This section turns to 19 films with (001) faces, whose work function and mean nearest-neighbour distance were computed with PBE as implemented in Quantum ESPRESSO and are listed in the table that follows.

```
crystal	crystal structure	film	work function (eV)	mean nearest-neighbour distance (Å)
HfN(001)	rock salt	13.6 Å	2.318	2.22
Ca2Bi(001)	I4/mmm	8.5 Å	2.935	3.43
Sc2TiN3(001)	–	14 Å, Ti at the surface	3.085	2.12
ZrTa2C3(001)	–	13 Å, Zr at the surface	3.179	2.23
HfTiMo2(001)	–	10 Å, Hf at the surface	3.308	2.67
TaC(001)	rock salt	13.4 Å	3.623	2.18
Cd(001)	fcc	6.8 Å	3.950	3.19
MnS(001)	rock salt	15.3 Å	4.061	2.52
Ge(001)	Pm-3m	10.8 Å	4.149	2.61
Cu4SnSb(001)	–	12 Å, Sn at the surface	4.335	2.61
InTe(001)	rock salt	18.9 Å	4.414	3.10
Mo3Si4Ge2(001)	C2/m	6.2 Å	4.516	2.58
Co(001)	fcc	8.8 Å	4.607	2.45
MoSi(001)	P2_13	4.9 Å	4.612	2.47
CoNi2Si6(001)	Immm	22.9 Å	4.788	2.32
Pd(001)	fcc	3.9 Å	5.063	2.75
Cr3S4(001)	C2/m	16.2 Å	5.162	2.32
Pt3Rh2(001)	–	10 Å, Rh at the surface	5.162	2.71
TiFe2O5(001)	Cmcm	5.1 Å	5.488	1.84
```

Of all the crystals listed, TiFe2O5(001) shows the largest work function (5.488 eV), while the smallest work function belongs to HfN(001) (2.318 eV). No clear relation between the work function and the mean nearest-neighbour distance emerges from these results.